## Calculated maximum gap near the Fermi level, outward shift of the neighbours and maximum shift of a host atom of point defects in crystals that contain aluminium

We calculated the maximum gap near the Fermi level, outward shift of the neighbours and maximum shift of a host atom of 9 point defects in crystals that contain aluminium with PBEsol. The runs were done in VASP. The table shows the results.

```
crystal,crystal structure,defect,max. gap near the Fermi level (eV),mean outward shift of neighbours (Å),max. shift of a host atom (Å)
Al2Ga2GeO8,C2/m,"Ga-on-Al antisite, cell of 26 atoms",2.930,0.05,0.069
Al4GaN5,R3m,"Ga-on-Al antisite (site 4 of 4), cell of 40 atoms",2.884,0.04,0.051
Al2GaAsP2,Imm2,"Ga-on-Al antisite, cell of 30 atoms",1.328,0.00,0.007
Al3As2P,P3m1,"As-on-P antisite, cell of 24 atoms",1.178,0.06,0.070
Sc3AlN4,C2/m,"Sc vacancy (site 1 of 2), cell of 31 atoms",0.741,0.14,0.197
InAlN2,P3m1,"Al vacancy, +1.6% biaxial strain in the (0001) plane, cell of 35 atoms",0.685,0.41,0.448
Al3Ga2As5,R3m,"Al vacancy (site 2 of 3), cell of 29 atoms",0.556,-0.28,0.309
Al3In2As5,R3m,"In vacancy (site 2 of 2), cell of 29 atoms",0.320,-0.40,0.459
AlInSbP,Pmm2,"In-on-Al antisite, cell of 32 atoms",0.238,0.14,0.147
```

The maximum gap near the Fermi level and the maximum shift of a host atom tend to move in opposite directions. A larger maximum gap near the Fermi level mostly goes with a smaller maximum shift of a host atom. The tendency does not hold for the Al vacancy in InAlN2 and the In-on-Al antisite in AlInSbP. The maximum gap near the Fermi level of the Al vacancy in InAlN2 is larger (0.685 eV, against 0.238 eV for the In-on-Al antisite in AlInSbP). Its maximum shift of a host atom is larger (0.448 Å, against 0.147 Å). Split the table into the 4 crystals that contain gallium and the rest. The mean maximum gap near the Fermi level is 1.925 eV for the first group and 0.632 eV for the second.